# Calculated density, mean nearest-neighbour distance and band gap of crystals of space group Fd-3m that contain oxygen

For each of 8 crystals of space group Fd-3m that contain oxygen, density, mean nearest-neighbour distance and band gap are given. These were obtained with r2SCAN+rVV10, run in the unnamed code.

| crystal | density (g/cm³) | mean nearest-neighbour distance (Å) | band gap (eV) |
|---|---|---|---|
| La2Si2O7 | 5.97 | 1.954 | 4.8 |
| TiO2 | 1.83 | 1.805 | 3.8 |
| GeO2 | 2.81 | 1.712 | 3.8 |
| Y2Zr2O7 | 5.47 | 2.130 | 3.3 |
| Lu2Hf2O7 | 9.86 | 2.106 | 3.1 |
| Lu2Ti2O7 | 7.47 | 2.004 | 3.1 |
| Ga3O4 | 5.98 | 2.016 | 0.0 |
| In3O4 | 6.89 | 2.191 | 0.0 |

Where the mean nearest-neighbour distance is larger, the band gap is usually smaller. Against this trend, the band gap of Y2Zr2O7 (3.3 eV) is larger than that of Ga3O4 (0.0 eV), even though the mean nearest-neighbour distance of Y2Zr2O7 (2.130 Å) is larger than that of Ga3O4 (2.016 Å).